**Crystals that contain gold: Fermi velocity and density of states near the Fermi level**

I calculated the Fermi velocity and density of states near the Fermi level of 8 crystals that contain gold with r2SCAN+rVV10, using VASP, and put the results in the table below. I took the crystal structures from an earlier relaxation with PBE and did not relax them again. The mean atomic mass isn't a calculated result. It follows directly from the formula.

```
crystal   structure  mean Fermi velocity (×10⁵ m/s)  DOS within 0.2 eV of the Fermi level (states/eV per atom)  mean atomic mass (u)
CoCu2Au       F-43m                            8.79                                                       0.38                 95.75
InAuSn2       P-3m1                            9.79                                                       0.34                137.30
CuAuSnBi       P3m1                            8.08                                                       0.43                147.05
NiAuSn2       P-3m1                            7.58                                                       0.44                123.27
InCu2Au       F-43m                           13.22                                                       0.26                109.72
Cu2AuSn       F-43m                           11.48                                                       0.23                110.69
SrAu2        P6/mmm                            8.49                                                       0.30                160.52
Ni3Au         Fm-3m                            3.09                                                       1.04                 93.26
```

The Fermi velocity and the density of states near the Fermi level run against each other fairly well: a higher Fermi velocity mostly means a lower density of states near the Fermi level, with some exceptions. It doesn't hold for every pair. For CoCu2Au I get a Fermi velocity of 8.79 ×10⁵ m/s and a density of states near the Fermi level of 0.38 states/eV per atom, for SrAu2 a Fermi velocity of 8.49 ×10⁵ m/s and a density of states near the Fermi level of 0.30 states/eV per atom, so CoCu2Au has the higher Fermi velocity but its density of states near the Fermi level is higher. Averaged over the 4 crystals that contain copper, the Fermi velocity is 10.39 ×10⁵ m/s. For the rest it is 7.24 ×10⁵ m/s.